For 6 films with (100) faces that contain silicon we calculated mean nearest-neighbour distance and surface energy with MACE-MPA-0, using MACE, and collected the results in the table.

```
crystal          crystal structure    film  mean nearest-neighbour distance (Å)  surface energy (J/m²)
MgSiO3(100)                   C2/m  18.9 Å                                 1.72                   0.20
SiGeO4(100)                   Cmmm  12.3 Å                                 1.79                   1.09
Si2Pb3C(100)                 I-4m2   6.2 Å                                 2.44                   0.22
LaFeSi(100)                 P4/nmm   6.1 Å                                 2.46                   1.09
Ru2Si(100)                    Pnma  10.5 Å                                 2.46                   2.44
Ti2PdPtSi2(100)             Pmn2_1   5.7 Å                                 2.48                   2.09
```

There is a tendency for the mean nearest-neighbour distance to be larger in crystals whose surface energy is higher. Compare SiGeO4(100) with Si2Pb3C(100). With 1.09 J/m², SiGeO4(100) has a higher surface energy than Si2Pb3C(100) (0.22 J/m²), and still its mean nearest-neighbour distance of 1.79 Å is smaller than that of Si2Pb3C(100), which is 2.44 Å. Ti2PdPtSi2(100) tops the table in mean nearest-neighbour distance with 2.48 Å, while MgSiO3(100) comes last with 1.72 Å.